Calculated values of effective hole mass and minimum direct gap for crystals of two elements

For 6 crystals of two elements, the table gives the effective hole mass and minimum direct gap as we calculate them with PBE+D3(BJ), using CP2K 2026.2. Before these calculations, PBE relaxes all crystal structures. The formula alone gives the mean atomic mass, so this column is not a calculated result.

```json
[
  {"crystal": "CdS", "structure": "P6_3mc", "mean atomic mass (u)": 72, "hole mass (mₑ)": 0.31, "minimum direct gap (eV)": 1.07},
  {"crystal": "SnC", "structure": "R3m", "mean atomic mass (u)": 65, "hole mass (mₑ)": 0.26, "minimum direct gap (eV)": 1.42},
  {"crystal": "ZnS", "structure": "P6_3mc", "mean atomic mass (u)": 49, "hole mass (mₑ)": 0.39, "minimum direct gap (eV)": 2.01},
  {"crystal": "SiC", "structure": "P3m1", "mean atomic mass (u)": 20, "hole mass (mₑ)": 0.57, "minimum direct gap (eV)": 3.05},
  {"crystal": "Si3N4", "structure": "P6_3/m", "mean atomic mass (u)": 20, "hole mass (mₑ)": 1.01, "minimum direct gap (eV)": 4.41},
  {"crystal": "Si3N4", "structure": "P31c", "mean atomic mass (u)": 20, "hole mass (mₑ)": 1.44, "minimum direct gap (eV)": 4.78}
]
```

Sorting the rows by effective hole mass shows that the minimum direct gap mostly grows along with it, so a larger effective hole mass tends to mean a larger minimum direct gap. CdS and SnC go against this tendency. The effective hole mass of CdS is larger (0.31 mₑ against 0.26 mₑ), yet its minimum direct gap is smaller (1.07 eV against 1.42 eV).